Maximum zone-centre phonon frequency without LO shift, minimum optical phonon frequency and mean nearest-neighbour distance of crystals that contain molybdenum

Here we look at 9 crystals that contain molybdenum. For each one, SevenNet-0 calculations in SevenNet gave the maximum zone-centre phonon frequency without LO shift, minimum optical phonon frequency and mean nearest-neighbour distance shown in the table.

| crystal | structure | max. phonon at Γ, no LO shift (cm⁻¹) | min. optical phonon at Γ (cm⁻¹) | mean nearest-neighbour distance (Å) |
|---|---|---|---|---|
| Ta3Mo3N4 | P4mm | 557 | 32.67 | 2.185 |
| HfTi2MoN4 | P4mm | 556 | 48.93 | 2.105 |
| ZrTiMoN3 | I4mm | 532 | 54.34 | 2.129 |
| HfNbMoC | P-6m2 | 478 | 35.53 | 2.384 |
| TiNi2MoSi2 | Pmc2_1 | 372 | 96.47 | 2.385 |
| Nb2Mn3Mo | R-3m | 293 | 66.65 | 2.621 |
| YMoSi | P4/nmm | 269 | 99.61 | 2.718 |
| Ni2RhMo | P3m1 | 250 | 63.80 | 2.569 |
| PtRhMo2 | Pmm2 | 169 | 63.72 | 2.754 |

Start with the extremes: the mean nearest-neighbour distance is largest for PtRhMo2, at 2.754 Å, and smallest for HfTi2MoN4, at 2.105 Å. Compare the mean nearest-neighbour distance and maximum zone-centre phonon frequency without LO shift columns: a larger mean nearest-neighbour distance tends to go with a lower maximum zone-centre phonon frequency without LO shift. An exception is Ta3Mo3N4: its mean nearest-neighbour distance is larger than that of HfTi2MoN4 (2.185 Å against 2.105 Å), yet its maximum zone-centre phonon frequency without LO shift is higher (557 cm⁻¹ against 556 cm⁻¹).